Using VASP, the effective electron mass, minimum direct gap and effective hole mass of the 12 crystals that contain oxygen collected in this table were computed with r2SCAN+rVV10. The geometries used here come from an earlier relaxation with r2SCAN. Unlike the other columns, the mean atomic mass comes from the formula alone, not from the calculations.

```
crystal,electron mass (mₑ),mean atomic mass (u),minimum direct gap (eV),hole mass (mₑ)
Al2O3 (R-3c),0.393,20,7.1,1.068
Al2CO (R-3m),0.304,20,1.2,0.619
Na2CaSiO4 (I-42m),0.466,22,5.2,3.960
K2CaSiO4 (I-42m),0.504,26,4.3,2.690
SiGeSnO6 (P1),0.470,35,3.8,3.691
K2NbSbO6 (Amm2),0.268,39,2.2,1.260
NaTi2BiO6 (R3),1.513,42,3.2,2.402
NaInO2 (I-42d),0.320,42,1.9,0.972
NaZr2BiO6 (R3),0.653,51,3.7,3.444
AlBiO3 (P6_3/mmc),0.281,57,2.0,1.210
ZrSiPb2O6 (Amm2),0.315,63,2.7,0.495
Ta2O5 (C2/c),1.969,63,3.8,3.866
```

Among these crystals, Ta2O5 has the largest effective electron mass, 1.969 mₑ, and K2NbSbO6 the smallest effective electron mass, 0.268 mₑ. Moving to entries with a larger effective hole mass, one usually finds that the effective electron mass is larger as well.

Compared with NaTi2BiO6, Na2CaSiO4 has a larger effective hole mass (3.960 mₑ vs. 2.402 mₑ) and still a smaller effective electron mass (0.466 mₑ vs. 1.513 mₑ), contrary to the trend. Another exception concerns K2NbSbO6 and NaInO2: K2NbSbO6 has the larger effective hole mass of the two (1.260 mₑ versus 0.972 mₑ), yet its effective electron mass (0.268 mₑ) is smaller than that of NaInO2 (0.320 mₑ).